# Maximum shift of a host atom and outward shift of the neighbours of point defects in crystals that contain cadmium

We calculated the maximum shift of a host atom and outward shift of the neighbours of 8 point defects in crystals that contain cadmium with PBE, using VASP. The results are shown in the table below.

\begin{tabular}{lrrrr}
\hline
crystal & crystal structure & defect & max. shift of a host atom (Å) & mean outward shift of neighbours (Å) \\
\hline
BeCdSi2P4 & I-4 & Be vacancy, cell of 31 atoms & 0.1 & -0.064 \\
ZnCd2Se2S & Imm2 & Se-on-S antisite, cell of 30 atoms & 0.1 & 0.092 \\
Cd2TeSe & P3m1 & Cd-on-Te antisite, +1.5\% biaxial strain in the (0001) plane, cell of 36 atoms & 0.2 & 0.086 \\
ZnCd2TeSeS & Pmm2 & Zn-on-Cd antisite (site 1 of 4), cell of 24 atoms & 0.2 & -0.160 \\
MgZnCd2O4 & Pm & Zn-on-Cd antisite (site 1 of 2), cell of 32 atoms & 0.2 & -0.183 \\
Cd5HgTe6 & P3m1 & Cd vacancy (site 5 of 5), cell of 35 atoms & 0.3 & -0.201 \\
Mg2CdPI2Cl & P4/mmm & Cd-on-P antisite, cell of 28 atoms & 0.4 & 0.365 \\
ZnCd2TeSe2 & P3m1 & Se vacancy (next to 3 Cd and 1 Zn), cell of 23 atoms & 1.1 & -0.095 \\
\hline
\end{tabular}

In this table, the maximum shift of a host atom and the outward shift of the neighbours do not seem to be related in any clear way. The crystal with the largest outward shift of the neighbours is the Cd-on-P antisite in Mg2CdPI2Cl (0.365 Å), and the one with the smallest outward shift of the neighbours is the Cd vacancy in Cd5HgTe6 (−0.201 Å).